The 9 crystals that contain lithium below are listed with their density and mean nearest-neighbour distance, computed by MACE-MPA-0 in MACE. The mean atomic mass is fixed by the formula and does not depend on the calculations.

| crystal | structure | density (g/cm³) | mean atomic mass (u) | mean nearest-neighbour distance (Å) |
|---|---|---|---|---|
| Li6CoO4 | P4_2/nmc | 2.662 | 14.96 | 1.95 |
| Li4ZrTiO6 | C2 | 3.750 | 21.90 | 2.03 |
| Li7TaO6 | R3 | 4.031 | 23.25 | 1.95 |
| LiNbO3 | R-3 | 4.179 | 29.57 | 1.97 |
| LiTiS2 | R-3m | 3.048 | 29.73 | 2.51 |
| Li12I2BrCl9 | C2/m | 2.643 | 30.67 | 2.63 |
| LiMn2S4 | spinel | 3.320 | 35.01 | 2.37 |
| LiGaS2 | Pna2_1 | 2.825 | 35.20 | 2.34 |
| Na3Li2Ag3Se4 | Cm | 4.138 | 60.20 | 2.70 |

- LiNbO3 (mean atomic mass 29.57 u) and LiTiS2 (mean atomic mass 29.73 u) are nearly equal in mean atomic mass but not in mean nearest-neighbour distance, which is 1.97 Å for LiNbO3 and 2.51 Å for LiTiS2.
- A higher mean atomic mass mostly goes with a larger mean nearest-neighbour distance in these crystals.
- An exception is LiGaS2: its mean atomic mass is higher than that of LiTiS2 (35.20 u against 29.73 u), yet its mean nearest-neighbour distance is smaller (2.34 Å against 2.51 Å).

Such calculations leave open whether all of these crystals can be made. A part of them exists only on paper.